# Calculated maximum shift of a host atom and defect formation energy for point defects in crystals that contain antimony

Below are 8 point defects in crystals that contain antimony with their maximum shift of a host atom and defect formation energy, all computed at the PET-OMAD-S level using UPET 0.3.1.

| crystal | crystal structure | defect | max. shift of a host atom (Å) | defect formation energy (eV) |
|---|---|---|---|---|
| Rb2SbBr6 | Fm-3m | C interstitial, cell of 37 atoms | 1.3 | 3.41 |
| Ga8SbAs6P | Pmm2 | P-on-Ga antisite (next to 3 As and 1 P), cell of 32 atoms | 0.0 | 2.09 |
| CaZn2Sb2 | P-3m1 | Zn vacancy, cell of 29 atoms | 0.2 | 1.07 |
| In4Sb3As | P-43m | Cu interstitial, cell of 33 atoms | 0.1 | 0.86 |
| Sb | R-3m | H interstitial, cell of 33 atoms | 0.2 | 0.83 |
| K2HfSb2S6 | P-3 | S interstitial, cell of 34 atoms | 0.4 | 0.77 |
| Ga2SbAs | R3m | As-on-Sb antisite (site 1 of 2), cell of 32 atoms | 0.1 | -0.40 |
| Ga3SbAsP | Imm2 | P-on-Sb antisite, cell of 30 atoms | 0.2 | -0.61 |

Of all entries, the C interstitial in Rb2SbBr6 has the largest maximum shift of a host atom, at 1.3 Å, and the P-on-Ga antisite in Ga8SbAs6P the smallest, at 0.0 Å. For these crystals, knowing the defect formation energy says little about the maximum shift of a host atom. The defects are neutral, and their energies are for atoms exchanged with the pure elements.